Refractive indices at 193 nm of crystals that contain tellurium

The table lists the refractive indices at 193 nm of 11 crystals that contain tellurium, calculated with r2SCAN+D3(BJ) in VASP 6.6.1. The mean atomic mass in the table follows from the formula rather than from the calculations. Calculations of this kind do not show whether all of these crystals can be made, and some of them exist only on paper.

| crystal | structure | refractive index at 193 nm | mean atomic mass (u) |
|---|---|---|---|
| Te2C | Cmce | 2.1 | 89.07 |
| Si2Sb2TeS5 | P1 | 1.8 | 58.76 |
| Si2Sb2Te3S3 | P1 | 1.6 | 77.87 |
| SiSbTe2S | P1 | 1.5 | 87.42 |
| Ga3SbTe4Se2 | Pm | 1.5 | 99.93 |
| Sc3SbTe4Se2 | Pm | 1.4 | 92.50 |
| SiSbTe3 | R-3 | 1.4 | 106.53 |
| SiTe2 | CdI2 type | 1.4 | 94.43 |
| Bi2TeSe2 | R-3m | 1.0 | 140.70 |
| Bi3SbTe4Se2 | Pm | 1.0 | 141.70 |
| SbAs3Te4Se2 | Pm | 0.9 | 101.49 |

The refractive index at 193 nm ranges from 0.9 for SbAs3Te4Se2 to 2.1 for Te2C. The mean atomic mass and the refractive index at 193 nm tend to move in opposite directions: a higher mean atomic mass usually comes with a lower refractive index at 193 nm. Compare Te2C with Si2Sb2Te3S3: the mean atomic mass is 89.07 u for Te2C and 77.87 u for Si2Sb2Te3S3, while the refractive index at 193 nm is 2.1 and 1.6. So the crystal with the higher mean atomic mass here has the higher refractive index at 193 nm. The mean refractive index at 193 nm is 1.2 among the 5 crystals that contain selenium, compared with 1.6 among the others.